This table holds calculated ionisation energy, band gap and electron affinity for 12 films that contain aluminium. The method was HSE06, and the program was VASP. Structures come from an earlier relaxation with r2SCAN.

```
crystal	crystal structure	film	ionisation energy (eV)	band gap (eV)	electron affinity (eV)
Al2Ga3Sb5(100)	Imm2	8.7 Å	5.1	1.32	3.767
Al2InSb3(100)	I-4m2	11.1 Å	5.1	1.14	3.960
AlGa4Sb2As3(11-20)	R3m	8.3 Å	5.2	1.48	3.749
AlIn2Sb3(100)	I-4m2	4.5 Å	5.3	1.72	3.547
AlSb(110)	zinc blende	10.9 Å	5.3	1.16	4.125
AlGa2SbAs2(11-20)	P3m1	8.2 Å	5.3	1.52	3.804
Al3Sb2As(010)	Imm2	12.7 Å	5.3	1.34	4.002
Al4Sb2AsP(010)	Cm	8.3 Å	5.5	1.59	3.946
Al5As3P2(11-20)	R3m	7.9 Å	6.0	1.94	4.026
AlBN2(010)	Pmc2_1	10.1 Å	6.0	3.32	2.703
Al5GaN6(10-10)	P31m	14.1 Å	6.6	4.23	2.410
NbAlO4(010)	Pbcn	16.9 Å	7.9	4.17	3.726
```

Of all entries, Al5GaN6(10-10) has the largest band gap (4.23 eV) and Al2InSb3(100) the smallest (1.14 eV). Broadly, band gap rises with ionisation energy. The tendency fails for AlSb(110) and AlGa4Sb2As3(11-20): ionisation energy 5.3 eV against 5.2 eV, band gap 1.16 eV against 1.48 eV. The crystal with the higher ionisation energy, AlSb(110), has the smaller band gap. Averaged over the 8 crystals that contain antimony, the band gap is 1.41 eV, against 3.42 eV for the rest.